**Crystals with the zinc-blende structure: maximum zone-centre phonon frequency without LO shift, band gap, lattice parameter a and density**

Here are 8 crystals with the zinc-blende structure with their maximum zone-centre phonon frequency without LO shift, band gap, lattice parameter a and density. The values come from r2SCAN+rVV10 calculations run in VASP.

| crystal | max. phonon at Γ, no LO shift (cm⁻¹) | band gap (eV) | a (Å) | density (g/cm³) |
|---|---|---|---|---|
| GaN | 547 | 2.1 | 4.50 | 6.12 |
| CdTe | 141 | 1.2 | 6.52 | 5.74 |
| GaAs | 269 | 1.0 | 5.65 | 5.33 |
| SiGe | 418 | 0.7 | 5.53 | 3.95 |
| GaSb | 224 | 0.5 | 6.11 | 5.58 |
| TaGe | 246 | 0.0 | 5.81 | 8.59 |
| GePb | 187 | 0.0 | 6.31 | 7.39 |
| GeSn | 240 | 0.0 | 6.10 | 5.60 |

The lattice parameter a runs from 4.50 Å for GaN up to 6.52 Å for CdTe. Sorted by lattice parameter a, the crystals stand in exactly the reverse order of the one by maximum zone-centre phonon frequency without LO shift, with no exceptions. The 3 crystals that contain gallium have a mean lattice parameter a of 5.42 Å, the others one of 6.05 Å.